**Crystals that contain gallium and their calculated minimum direct gaps**

Gathered in the table are 18 crystals that contain gallium, together with their minimum direct gaps as calculated with SIESTA 5.4.2 using LDA. The crystal structures used here had previously been relaxed with PBE. Mean atomic masses are included for reference and follow from the formulas rather than from any calculation.

\begin{tabular}{lrrr}
\hline
crystal & structure & mean atomic mass (u) & minimum direct gap (eV) \\
\hline
AlGaO3 & R-3 & 28.9 & 3.81 \\
GaAl3N4 & Cm & 25.8 & 3.49 \\
ScAl2GaN4 & Pm & 28.1 & 3.31 \\
Al2GaN3 & P3m1 & 27.6 & 3.12 \\
AlGaO3 & C2/m & 28.9 & 2.91 \\
ZnGa2O4 & spinel & 38.4 & 2.48 \\
Al2GaInN4 & I-4 & 36.8 & 2.09 \\
Sc2AlGaInN5 & Cm & 37.1 & 1.98 \\
AlGa2P3 & P3m1 & 43.2 & 1.70 \\
AlGa5P6 & Pm & 46.8 & 1.60 \\
AlGaInP3 & P3m1 & 50.7 & 0.92 \\
AlGa5As3P3 & Pm & 57.8 & 0.90 \\
AlGaInN3 & P3m1 & 42.3 & 0.84 \\
ScAlGaN3 & I4mm & 30.6 & 0.72 \\
Ga5As2P3 & R3m & 59.1 & 0.66 \\
AlGaTlP3 & Imm2 & 65.7 & 0.62 \\
AlGaIn2N4 & P3m1 & 47.8 & 0.50 \\
Ga3As2P & P3m1 & 65.0 & 0.39 \\
\hline
\end{tabular}

In most of these crystals a higher mean atomic mass is matched by a smaller minimum direct gap, although this holds as a tendency rather than a rule. A counterexample is provided by AlGa2P3, whose mean atomic mass is higher than that of ScAlGaN3 (43.2 u against 30.6 u) while its minimum direct gap is larger (1.70 eV against 0.72 eV). Those 3 crystals in the table that contain oxygen show a mean minimum direct gap of 3.07 eV, the rest one of 1.52 eV.